Computed density of states near the Fermi level and surface energy for films that contain tantalum

In the following table, 7 films that contain tantalum are compared by their density of states near the Fermi level and surface energy, as calculated with PBEsol in GPAW 26.7.0.

| crystal | crystal structure | film | DOS within 0.2 eV of the Fermi level (states/eV per atom) | surface energy (J/m²) |
|---|---|---|---|---|
| TaNb2C3(001) | I4/mmm | 20.0 Å | 0.316 | 1.73 |
| Ta2WSi6(001) | C222 | 19.6 Å | 0.496 | 2.46 |
| TaC(110) | zinc blende | 8.5 Å | 0.351 | 2.47 |
| TaWSi4(100) | C2/m | 12.0 Å | 0.521 | 2.47 |
| TaNbW2Mo2(010) | Amm2 | 4.5 Å | 1.070 | 3.03 |
| TaWC2(010) | C2/m | 6.2 Å | 0.523 | 3.08 |
| Ta2V3Si(10-10) | P6_3/mmc | 4.2 Å | 1.442 | 3.25 |

In most cases, a crystal with a higher density of states near the Fermi level than another also has the higher surface energy of the two. Compared with TaC(110), Ta2WSi6(001) has a higher density of states near the Fermi level (0.496 states/eV per atom versus 0.351 states/eV per atom) but a lower surface energy (2.46 J/m² versus 2.47 J/m²), contrary to the general pattern. In terms of density of states near the Fermi level, TaWSi4(100) (0.521 states/eV per atom) and TaWC2(010) (0.523 states/eV per atom) are almost indistinguishable. Their surface energy, however, is 2.47 J/m² and 3.08 J/m² respectively.